The table lists 9 crystals that contain gallium. For each one it gives the estimated Vickers hardness, density and linear thermal expansion coefficient at 300 K. All values were calculated with PET-OMAD-S in UPET 0.3.1.

```
crystal,structure,estimated Vickers hardness (GPa),density (g/cm³),linear thermal expansion at 300 K (×10⁻⁶/K)
AlGa3Sb4,P-4m2,4,5.2,6.7
Ga3AlAs4,P-4m2,6,4.9,5.8
GaInP2,P3m1,5,4.5,4.4
AlGa2SbAs2,I-4m2,5,4.9,5.9
Ga2BP3,P3m1,9,3.9,4.2
Al3GaSb4,Pm,4,4.6,4.1
GaAl3As4,Pm,5,4.1,3.6
AlGaInAs3,Imm2,5,4.9,4.2
Ga3SbAsP,Cm,6,5.1,5.8
```

- Ga2BP3 has the lowest density of all entries. AlGa3Sb4 has the highest density.
- Crystals with a higher density tend to have a larger linear thermal expansion coefficient at 300 K as well.
- Not all crystals follow it. Al3GaSb4 has a higher density than Ga2BP3, 4.6 g/cm³ versus 3.9 g/cm³. Its linear thermal expansion coefficient at 300 K, however, is smaller: 4.1 ×10⁻⁶/K versus 4.2 ×10⁻⁶/K.
- 4 crystals in the table contain antimony. Their mean density is 5.0 g/cm³. For the others, the mean is 4.5 g/cm³.